For 16 crystals of space group Ama2, the mean nearest-neighbour distance, formation energy and density were calculated with r2SCAN, using the unnamed plane-wave code. The table collects the results. The column of mean atomic masses is derived from the formulas rather than computed.

| crystal | mean nearest-neighbour distance (Å) | mean atomic mass (u) | formation energy (eV/atom) | density (g/cm³) |
|---|---|---|---|---|
| MnZnW | 2.379 | 101.39 | 0.32 | 13.00 |
| Hf3TaSiGe | 2.701 | 136.19 | -0.69 | 12.50 |
| TaMnZn | 2.414 | 100.42 | 0.08 | 12.12 |
| HfNbN2 | 2.228 | 74.85 | -1.56 | 11.17 |
| Nb2VSn | 2.641 | 88.87 | -0.15 | 8.41 |
| Nb2VNi | 2.521 | 73.86 | -0.06 | 8.15 |
| VMnZn | 2.300 | 57.09 | 0.22 | 7.47 |
| Ti2NiSn | 2.586 | 68.28 | -0.25 | 6.96 |
| In2HgTe4 | 2.803 | 134.38 | -0.40 | 6.13 |
| LiTaGaP3 | 2.434 | 58.42 | -0.35 | 5.90 |
| CdCu2SiO4 | 1.813 | 41.45 | -1.35 | 5.73 |
| Al2PbO4 | 1.830 | 46.45 | -2.72 | 5.42 |
| CdCu2SiSe4 | 2.368 | 72.93 | -0.35 | 5.30 |
| Li2HgSiSe4 | 2.384 | 69.80 | -0.84 | 4.74 |
| CdCu2SiS4 | 2.214 | 49.48 | -0.50 | 4.12 |
| Al2SnO4 | 1.804 | 33.81 | -2.68 | 4.00 |

The mean nearest-neighbour distance ranges from 1.804 Å for Al2SnO4 to 2.803 Å for In2HgTe4. The mean nearest-neighbour distance and the mean atomic mass tend to rise together: a larger mean nearest-neighbour distance usually comes with a higher mean atomic mass. The tendency does not hold for Ti2NiSn and MnZnW. The mean nearest-neighbour distance of Ti2NiSn is larger (2.586 Å against 2.379 Å), but its mean atomic mass is lower (68.28 u against 101.39 u). Nearly the same mean nearest-neighbour distance does not mean the same mean atomic mass, as TaMnZn (2.414 Å, 100.42 u) and LiTaGaP3 (2.434 Å, 58.42 u) show.